The band gap, effective electron mass and formation energy in this table belong to 13 crystals of four elements and result from calculations with PBEsol in VASP.

```
crystal,band gap (eV),electron mass (mₑ),formation energy (eV/atom)
CaHfAl2O6 (Imm2),4.1,1.091,-3.247
La2MgSnO6 (P4/mmm),3.0,0.731,-2.769
La2AlBiO6 (Fm-3m),0.8,0.713,-2.547
Sc2InBN4 (R-3m),1.1,0.591,-0.581
YAl3InN5 (Imm2),1.4,0.432,-0.998
CsRbCa2Cl6 (P4/mmm),5.1,0.404,-2.310
TlAgGe2O6 (R-3),0.4,0.286,-1.116
BaLiGaP2 (I-4m2),0.4,0.282,-0.813
ScInCu2S4 (P222_1),0.9,0.274,-0.837
LiLu4AlSe8 (F-43m),0.6,0.268,-1.577
ScAlIn4N6 (Pm),0.7,0.134,-0.388
ScGa4In3N8 (P1),1.0,0.134,-0.486
In2CdSe3S (P1),1.0,0.115,-0.547
```

Of all entries, CaHfAl2O6 shows the largest effective electron mass (1.091 mₑ) and In2CdSe3S the smallest (0.115 mₑ). You can see a tendency for the effective electron mass to be smaller where the formation energy is higher. Sc2InBN4 and LiLu4AlSe8 go against the tendency. The formation energy of Sc2InBN4 is higher (−0.581 eV/atom, compared with −1.577 eV/atom), and still its effective electron mass is larger: 0.591 mₑ compared with 0.268 mₑ. Averaged over the 4 crystals that contain oxygen, the effective electron mass comes to 0.705 mₑ. The other crystals give a mean of 0.293 mₑ.